Listed below are the calculated minimum direct gaps of 12 crystals that contain zirconium. The calculations were done with mBJ in VASP. We did not relax the structures again. They had already been relaxed with r2SCAN. The mean atomic mass in the table is not a result of the calculations. It follows directly from the chemical formula.

| crystal | minimum direct gap (eV) | mean atomic mass (u) |
|---|---|---|
| ZrHfTi2O8 (P2) | 4.0 | 41.12 |
| Ba2ZrTiO6 (Pmm2) | 3.6 | 50.97 |
| ZrHfO4 (Cmmm) | 4.7 | 55.62 |
| Sr3Zr2SnO9 (P4/mmm) | 4.6 | 47.20 |
| Zr3N2O3 (Cmc2_1) | 3.6 | 43.71 |
| Zr3GeO8 (Pmmm) | 2.8 | 39.52 |
| LaZrNO2 (Pmma) | 1.8 | 55.23 |
| Zr2HfSiO8 (C222) | 4.2 | 43.08 |
| PbZrO3 (Pnma) | 3.6 | 69.28 |
| ZrHfGe2O8 (I-4) | 5.6 | 45.25 |
| ZrO2 (P2_1/c) | 4.7 | 41.07 |
| Zr2HfTiO8 (Cm) | 4.0 | 44.73 |

In this table, the minimum direct gap and the mean atomic mass show no clear relation to each other. Among the crystals in the table, ZrHfGe2O8 has the largest minimum direct gap (5.6 eV) and LaZrNO2 has the smallest minimum direct gap (1.8 eV). For the 5 crystals that contain hafnium, the mean minimum direct gap comes to 4.5 eV. The other crystals give a mean of 3.5 eV.